The table lists the change in volume per atom, substitution energy and distance to the site's neighbours of 13 point defects in crystals that contain ruthenium, as calculated with PBE in the unnamed plane-wave code.

\begin{tabular}{lrrrrr}
\hline
crystal & crystal structure & defect & change in volume (\%) & substitution energy (eV) & mean distance to neighbours (Å) \\
\hline
Hf3Ru2 & P6\_3/m & Fe-doped, cell of 30 atoms & -1.1 & -0.211 & 2.218 \\
MgRuSn4 & I4/mcm & Zn-doped, cell of 24 atoms & -0.7 & 0.525 & 2.962 \\
TaAlRu2 & P4/mmm & Mo-doped, cell of 32 atoms & -0.6 & 1.493 & 2.700 \\
RuSi & P2\_13 & Fe-doped, cell of 64 atoms & -0.5 & 0.440 & 2.668 \\
Pd3Ru3Re2 & C2/m & Fe-doped, cell of 32 atoms & -0.4 & 0.019 & 2.724 \\
CoNiRuGe6 & P3m1 & As-doped, cell of 36 atoms & 0.1 & -0.051 & 2.783 \\
Al8CoCuRu2 & P4/mmm & Pd-doped, cell of 48 atoms & 0.2 & 0.366 & 2.566 \\
Co3RuSi3Ge & R3 & Pd-doped, cell of 32 atoms & 0.2 & 0.385 & 2.650 \\
RuP2 & Pnnm & Rh-doped, cell of 24 atoms & 0.2 & 0.189 & 2.393 \\
VRuN & I-4m2 & O-doped, cell of 30 atoms & 0.3 & -1.417 & 2.142 \\
Ru & fcc & Au-doped, cell of 27 atoms & 1.0 & 0.583 & 2.762 \\
Al5Cu3Ru2 & P4/mmm & Sn-doped, cell of 40 atoms & 1.3 & 1.377 & 2.832 \\
ZrRuO4 & Cmmm & Nb-doped, cell of 24 atoms & 1.4 & -5.542 & 2.004 \\
\hline
\end{tabular}

In general, the distance to the site's neighbours is larger where the substitution energy is higher. An exception is seen for Fe-doped RuSi and As-doped CoNiRuGe6: Fe-doped RuSi has the higher substitution energy of the two (0.440 eV against -0.051 eV), yet its distance to the site's neighbours is smaller (2.668 Å against 2.783 Å). Among the listed crystals, 3 contain aluminium. Their mean substitution energy is 1.079 eV, compared with -0.508 eV for the rest. Mo-doped TaAlRu2 shows the highest substitution energy of the table and Nb-doped ZrRuO4 the lowest.

All defects are taken as neutral. Their energies refer to atoms exchanged with the pure elements.